Sheets that contain tellurium and their calculated electron affinity, ionisation energy and minimum direct gap

What you see in the table are the electron affinity, ionisation energy and minimum direct gap of 7 sheets that contain tellurium, calculated with LAK using VASP. Before any of this, the structures had already been relaxed with PBE+D3(BJ).

| crystal | form | electron affinity (eV) | ionisation energy (eV) | minimum direct gap (eV) |
|---|---|---|---|---|
| Sc2Te3 | 3 layers | 4.76 | 5.406 | 1.366 |
| Bi2TeSe2 | turned 180°, Se over Te | 4.45 | 5.706 | 1.289 |
| Bi2Te2Se | 3 layers | 4.25 | 4.946 | 0.696 |
| BiSb3Te6 | 2 layers | 4.08 | 4.631 | 0.552 |
| Sb2Te3 | 2 layers | 4.06 | 4.474 | 0.419 |
| Ga2TeSe | 2 layers | 4.03 | 5.631 | 1.806 |
| InTe | single layer | 3.57 | 5.675 | 2.272 |

The minimum direct gap spans from 0.419 eV for Sb2Te3 up to 2.272 eV for InTe. If you sort by ionisation energy, the minimum direct gap tends to climb along with it. It is a tendency, not a strict rule. Bi2TeSe2 and Ga2TeSe go against the trend. Bi2TeSe2 has the higher ionisation energy of the two (5.706 eV versus 5.631 eV), but its minimum direct gap of 1.289 eV is smaller than the 1.806 eV we get for Ga2TeSe. Take Bi2TeSe2 and InTe, with ionisation energy values of 5.706 eV and 5.675 eV. Those are nearly the same, but the minimum direct gap comes out as 1.289 eV for Bi2TeSe2 and 2.272 eV for InTe. For the 3 crystals that contain bismuth, the minimum direct gap averages 0.846 eV, compared with 1.466 eV for the remaining ones.